Calculated values of ionisation energy and electron affinity are given for 9 films that contain aluminium. All calculations were carried out in CP2K at the PBE+D3 level. All structures were relaxed beforehand with PBE, and these geometries were kept for the present calculations.

| crystal | crystal structure | film | ionisation energy (eV) | electron affinity (eV) |
|---|---|---|---|---|
| AlPO4(001) | P2_1 | 4.5 Å | 8.24 | 2.717 |
| Al2O3(11-20) | R-3c | 9.6 Å | 7.04 | 3.854 |
| ZnAlInO4(11-20) | R3m | 6.6 Å | 6.29 | 4.575 |
| AlN(110) | zinc blende | 9.3 Å | 5.72 | 3.042 |
| GaAl3N4(11-20) | P3m1 | 4.7 Å | 5.45 | 3.657 |
| AlAs(110) | zinc blende | 14.2 Å | 5.38 | 4.506 |
| Al2Ga2InAs5(010) | Cm | 6.2 Å | 5.15 | 4.739 |
| Al2GaSb3(11-20) | P3m1 | 6.6 Å | 4.79 | 4.722 |
| Al2Ga2InSb5(100) | Imm2 | 6.7 Å | 4.71 | 4.522 |

In general, the ionisation energy is lower where the electron affinity is larger. This does not hold for Al2O3(11-20) compared with AlN(110). With a larger electron affinity, 3.854 eV versus 3.042 eV, Al2O3(11-20) nonetheless has a higher ionisation energy, 7.04 eV versus 5.72 eV. For ZnAlInO4(11-20) and GaAl3N4(11-20), the tendency is not followed either. ZnAlInO4(11-20) is found to have the larger electron affinity of the two (4.575 eV and 3.657 eV, respectively), whereas the ionisation energy calculated for ZnAlInO4(11-20) (6.29 eV) is higher than that calculated for GaAl3N4(11-20) (5.45 eV).